### Ionisation energy and minimum direct gap of films that contain titanium

The table below lists the ionisation energy and minimum direct gap of 6 films that contain titanium. All values were calculated with PBEsol in VASP 6.6.1.

```
crystal         crystal structure                    film  ionisation energy (eV)  minimum direct gap (eV)
BaTiSe3(11-20)               P3m1                   6.8 Å                    4.97                     1.29
Li2TiO3(010)                 C2/c                   4.3 Å                    6.09                     2.24
TiWO5(100)                 Pmn2_1                   5.7 Å                    7.06                     2.25
Hf2TiO6(010)                    –  8 Å, Ti at the surface                    4.85                     2.31
Sr2TiO4(100)               I4/mmm                   7.7 Å                    4.06                     2.68
TiGeO4(100)                 I-4m2                   7.4 Å                    7.37                     3.16
```

The minimum direct gap ranged from 1.29 eV for BaTiSe3(11-20) to 3.16 eV for TiGeO4(100). No clear relation between minimum direct gap and ionisation energy could be seen in this table.